For 15 point defects in crystals that contain oxygen, the change in volume per atom and distance to the site's neighbours were calculated with r2SCAN using the unnamed code, and the results are collected in the table below.

\begin{tabular}{lrrrr}
\hline
crystal & crystal structure & defect & change in volume (\%) & mean distance to neighbours (Å) \\
\hline
Al4SnO8 & C2/m & 25\% Pb & 13.77 & 2.354 \\
BaTiO3 & R3m & 25\% Si & 4.08 & 2.080 \\
Si2N2O & Cmc2\_1 & 12.5\% Ru & 3.58 & 1.913 \\
BaZn2O3 & Immm & 10\% In & 3.13 & 2.156 \\
Sc2Ge2O7 & C2/m & Sn-doped, cell of 33 atoms & 1.94 & 1.940 \\
IrO2 & P4\_2/mnm & Nb-doped, cell of 24 atoms & 1.77 & 1.982 \\
Ta2O5 & Pmmn & 12.5\% Y & 1.76 & 2.282 \\
SrRuO3 & Cmcm & 16.7\% N & 1.39 & 1.878 \\
Ni2SiO4 & spinel & 12.5\% C & 0.73 & 1.896 \\
ScVO4 & I4\_1/a & Ag-doped, cell of 24 atoms & 0.52 & 1.966 \\
SiO2 & P4\_12\_12 & 12.5\% Fe & 0.49 & 1.765 \\
BaMoO3 & cubic perovskite & Cs-doped, cell of 40 atoms & 0.11 & 2.914 \\
Nb4O5 & P4\_2/nmc & 2.5\% N & -0.09 & 2.134 \\
MgZn6CdO8 & Cm & 16.7\% Al & -0.37 & 1.810 \\
HfO2 & P4\_2/nmc & 12.5\% W & -1.49 & 2.006 \\
\hline
\end{tabular}

Cs-doped BaMoO3 tops the table for distance to the site's neighbours with 2.914 Å, while SiO2 with 12.5% Fe comes last with 1.765 Å. No clear trend links the distance to the site's neighbours to the change in volume per atom across this set. The mean distance to the site's neighbours is 2.383 Å among the 3 crystals that contain barium and 1.994 Å among the rest.